For 8 crystals of the WC type, we collect here the shear modulus and lattice parameter c as obtained from PET-OMAD-S calculations carried out in UPET 0.3.1.

| crystal | shear modulus (GPa) | c (Å) |
|---|---|---|
| CdPt | 47 | 4.511 |
| ZrTe | 64 | 3.857 |
| HfSe | 91 | 3.603 |
| TaP | 113 | 3.335 |
| TaN | 199 | 2.869 |
| NbN | 187 | 2.859 |
| MoN | 123 | 2.828 |
| VN | 257 | 2.621 |

- The shear modulus and the lattice parameter c broadly move in opposite directions: where the shear modulus is higher, the lattice parameter c is usually smaller.
- Not every pair follows this pattern. Although TaN has a higher shear modulus than MoN, 199 GPa versus 123 GPa, its lattice parameter c of 2.869 Å is larger than that of MoN, which is 2.828 Å.
- The shear modulus ranges from 47 GPa for CdPt to 257 GPa for VN.
- If we separate the 4 crystals that contain nitrogen from the rest, their mean shear modulus is 192 GPa, against 79 GPa for the others.
- Down the group, the series VN 257 GPa, NbN 187 GPa, TaN 199 GPa gives a shear modulus that changes direction along the way.